Each of the 10 point defects in crystals that contain indium in this table has its defect formation energy, outward shift of the neighbours and maximum shift of a host atom from a PET-OMat-S calculation run in UPET 0.3.1.

```
crystal      crystal structure                                                                        defect  defect formation energy (eV)  mean outward shift of neighbours (Å)  max. shift of a host atom (Å)
ScInN2                    C2/m                                           Sc-on-In antisite, cell of 32 atoms                         -4.54                                -0.051                            0.1
In3AsP2                   Imm2                                                  As vacancy, cell of 29 atoms                          2.15                                -0.164                            0.4
Ga5InN6                     Cm                                     N vacancy (site 1 of 6), cell of 35 atoms                          1.40                                -0.050                            0.2
InAg3                     Cmmm  Ag-on-In antisite, +0.5% biaxial strain in the (110) plane, cell of 32 atoms                          0.05                                -0.026                            0.0
Ga2In2SbAs3                 Cm                             Sb-on-As antisite (site 2 of 3), cell of 32 atoms                          0.38                                 0.133                            0.1
In2Cu2SeS3                  C2                              Se-on-S antisite (site 2 of 2), cell of 32 atoms                          0.15                                 0.109                            0.2
GaIn7N8                   P3m1                                    In vacancy (site 1 of 7), cell of 47 atoms                          5.80                                 0.190                            0.2
In2PN                      R3m                                    In vacancy (next to 1 N), cell of 27 atoms                          1.87                                 0.079                            1.5
Al2In2As3P                 R3m                     P-on-Al antisite (next to 1 As and 3 P), cell of 32 atoms                          2.41                                 0.021                            0.2
InAlSb2                   P3m1                                           In-on-Al antisite, cell of 36 atoms                          0.00                                 0.126                            0.1
```

As far as this table goes, defect formation energy and outward shift of the neighbours appear unrelated.

The defect energies are for neutral defects, with atoms exchanged with the pure elements.